Data on bulk modulus and density for crystals that contain indium

Using CP2K 2026.2 with PBE, we calculated the bulk modulus and density of 10 crystals that contain indium, and the results are collected in the table.

```
crystal,bulk modulus (GPa),density (g/cm³)
Lu2InSbO6 (R3),126.84,7.9
AlInSbN (Pmm2),68.14,5.4
InP (zinc blende),59.24,4.5
In3AsP2 (Imm2),53.26,4.8
In2AsP (P3m1),53.19,4.9
GaInSbAs (R3m),46.18,5.2
In2SbP (P3m1),44.83,5.0
InAlSb2 (P-4m2),43.23,4.8
In2SbAs (P-4m2),41.72,5.3
ZnIn2Se4 (I-4),29.94,5.1
```

Here, density and bulk modulus show no consistent connection. Values of density range from 4.5 g/cm³ for InP up to 7.9 g/cm³ for Lu2InSbO6.

Usually, PBE overestimates volumes slightly, so densities come out slightly low. Calculations like these say nothing about whether all the crystals can be made. Some of them exist only on paper.